Using VASP 6.6.1 at the revPBE level, the volume per atom and density were worked out for 9 crystals that contain tantalum, as the table shows. No calculation was needed for the mean atomic mass, which followed from each formula.

```
crystal             structure  volume per atom (Å³)  density (g/cm³)  mean atomic mass (u)
TaN                   WC type                  11.1            14.65                  97.5
TaF3                ReO3 type                  17.9             5.52                  59.5
LiTaO3                    R3c                  11.1             7.07                  47.2
TaN                 rock salt                  10.9            14.85                  97.5
Ta3Cu                  I4/mmm                  17.2            14.59                 151.6
KTaO3        cubic perovskite                  13.3             6.70                  53.6
TaV                      Cmmm                  16.3            11.78                 115.9
Ta2N                CdI2 type                  13.7            15.19                 125.3
Ta3Au2AsO13                P1                  16.2             6.58                  64.2
```

The highest density belonged to Ta2N (15.19 g/cm³), the lowest to TaF3 (5.52 g/cm³). Broadly, the crystals with the higher densities were also those with the higher mean atomic masses. One exception was LiTaO3 compared with TaF3. Its density was higher, at 7.07 g/cm³ versus 5.52 g/cm³, but its mean atomic mass, at 47.2 u, was lower than the 59.5 u of TaF3. What made TaF3 less dense than LiTaO3 was the space its atoms took up, 17.9 Å³ each compared with 11.1 Å³. Density is the mean atomic mass divided by the volume per atom, and the larger volume of TaF3 outweighed the greater mass of its atoms. TaN (rock salt) and Ta3Cu matched closely in density, with 14.85 g/cm³ and 14.59 g/cm³, while their mean atomic masses of 97.5 u and 151.6 u were clearly apart.